**Calculated elastic constant C11, density, elastic constant C33 and lattice parameter c: crystals of space group P-4m2 that contain molybdenum**

Each row is one of 10 crystals of space group P-4m2 that contain molybdenum, with its elastic constant C11, density, elastic constant C33 and lattice parameter c as calculated with PBEsol in the unnamed code.

| crystal | C11 (GPa) | density (g/cm³) | C33 (GPa) | c (Å) |
|---|---|---|---|---|
| VAl2Mo5 | 448 | 8.288 | 434 | 4.850 |
| Al2RuMo5 | 453 | 8.972 | 476 | 4.914 |
| Al2WMo5 | 470 | 9.968 | 477 | 4.947 |
| TiPt2Mo5 | 493 | 12.492 | 454 | 4.962 |
| NbPt2Mo5 | 512 | 12.901 | 485 | 5.001 |
| TiIr2Mo5 | 525 | 12.578 | 518 | 4.908 |
| Al2W5Mo | 527 | 14.652 | 512 | 4.927 |
| NbIr2Mo5 | 532 | 12.963 | 514 | 4.971 |
| Pt2WMo5 | 545 | 14.328 | 548 | 4.981 |
| TaIr2Mo5 | 545 | 14.133 | 527 | 4.993 |

On the whole, elastic constant C33 and elastic constant C11 go up together, in the sense that crystals whose elastic constant C33 is higher mostly have a higher elastic constant C11. Not every pair fits. With 476 GPa, Al2RuMo5 has a higher elastic constant C33 than TiPt2Mo5 (454 GPa), and still its elastic constant C11 of 453 GPa is lower than that of TiPt2Mo5, 493 GPa. Averaging the elastic constant C11 over the 4 crystals that contain aluminium gives 474 GPa. Over the others it gives 525 GPa.